## Crystals of space group I4/mmm and their density and mean nearest-neighbour distance

We calculate the density and mean nearest-neighbour distance of 17 crystals of space group I4/mmm with HSEsol in the unnamed code, and the following table reports the results. Unlike the other columns, the mean atomic mass requires no calculation, since the formula determines it.

| crystal | density (g/cm³) | mean nearest-neighbour distance (Å) | mean atomic mass (u) |
|---|---|---|---|
| Ta2Ru | 15.94 | 2.73 | 154 |
| Nb2Ru | 9.93 | 2.73 | 96 |
| MnFe2Pt5 | 16.42 | 2.73 | 143 |
| Fe2PdPt5 | 17.31 | 2.72 | 149 |
| Fe2CoPt5 | 16.95 | 2.70 | 143 |
| Fe2NiPt5 | 17.06 | 2.69 | 143 |
| Ti6TaCu4Mo | 7.66 | 2.66 | 68 |
| WGe2 | 12.45 | 2.65 | 110 |
| RuMo2 | 11.08 | 2.64 | 98 |
| V2Sn | 8.12 | 2.59 | 74 |
| V2In | 7.85 | 2.59 | 72 |
| WSi2 | 10.09 | 2.57 | 80 |
| V2Al | 5.24 | 2.53 | 43 |
| V2Ga | 7.16 | 2.53 | 57 |
| Zn2Ni5Cu | 9.18 | 2.48 | 61 |
| Al2Ni5Cu | 7.90 | 2.46 | 51 |
| Cr2Al | 6.07 | 2.41 | 44 |

The density spans a range from 5.24 g/cm³ for V2Al to 17.31 g/cm³ for Fe2PdPt5. A higher mean atomic mass tends to go with a higher density in this table.

One exception concerns Ta2Ru and Fe2NiPt5: Ta2Ru has the higher mean atomic mass, 154 u compared with 143 u, but its density, 15.94 g/cm³, is lower than the 17.06 g/cm³ of Fe2NiPt5. Ta2Ru is less dense than Fe2NiPt5 even though its atoms are heavier. The reason lies in the room they take up: the volume per atom is 16.08 Å³ for Ta2Ru against 13.94 Å³ for Fe2NiPt5, and density is mean atomic mass divided by volume per atom. A comparison of Ti6TaCu4Mo with Al2Ni5Cu gives one more exception. The mean atomic mass is higher for Ti6TaCu4Mo (68 u) than for Al2Ni5Cu (51 u), but the density is lower for Ti6TaCu4Mo (7.66 g/cm³) than for Al2Ni5Cu (7.90 g/cm³). The heavier atoms of Ti6TaCu4Mo would by themselves make it denser than Al2Ni5Cu. The room they take up reverses this: the volume per atom is 14.79 Å³ for Ti6TaCu4Mo and 10.79 Å³ for Al2Ni5Cu.